Tabulated change in volume per atom, gap between filled and empty levels and maximum atomic spin moment for point defects in crystals that contain phosphorus

The table below lists the change in volume per atom, gap between filled and empty levels and maximum atomic spin moment of 16 point defects in crystals that contain phosphorus. All values were calculated with PBE using the unnamed code.

| crystal | crystal structure | defect | change in volume (%) | gap between filled and empty levels (eV) | max. spin moment of an atom (μB) |
|---|---|---|---|---|---|
| InTlP2S7 | C2 | 25% Ge | 3.821 | 0.503 | 0.3 |
| Al2AsP | P-4m2 | Ti-doped, cell of 32 atoms | 0.649 | 0.000 | 0.7 |
| NaSrIn3P4 | P-43m | Pt-doped, cell of 36 atoms | -0.034 | 0.091 | 0.2 |
| Al6As3P2N | P31m | Er-doped, cell of 36 atoms | 1.940 | 0.076 | 2.7 |
| Ga5InAsP5 | P3m1 | 5% Ti | 0.422 | 0.000 | 0.6 |
| In2PO5 | P-1 | N-doped, cell of 32 atoms | -0.011 | 0.370 | 0.1 |
| KCrP2S7 | C2 | 4.76% As | 0.619 | 0.797 | 2.6 |
| SnP2O7 | P-1 | F-doped, cell of 40 atoms | 2.813 | 0.231 | 0.2 |
| AlTlAsP | R3m | Ti-doped, cell of 32 atoms | -1.448 | 0.000 | 0.5 |
| LaPO4 | I4_1/amd | N-doped, cell of 36 atoms | 0.610 | 0.537 | 0.5 |
| GaAlP2 | R3m | S-doped, cell of 28 atoms | 0.338 | 0.000 | 0.2 |
| SrFe2P4O14 | P-1 | Ge-doped, cell of 42 atoms | 0.126 | 0.000 | 3.8 |
| Li2PNO6 | R32 | 12.5% Pt | 3.130 | 0.000 | 0.7 |
| RuP2 | Pnnm | Mn-doped, cell of 24 atoms | -1.070 | 0.000 | 1.0 |
| GeSnP4O14 | P1 | 25% Si | 3.749 | 0.000 | 0.2 |
| BaSnP2O8 | C2/m | 12.5% Si | 0.777 | 0.000 | 0.3 |

The values of the maximum atomic spin moment extend from 0.1 μB, obtained for N-doped In2PO5, up to 3.8 μB, obtained for Ge-doped SrFe2P4O14. No clear relation between the gap between filled and empty levels and the maximum atomic spin moment can be discerned in this table.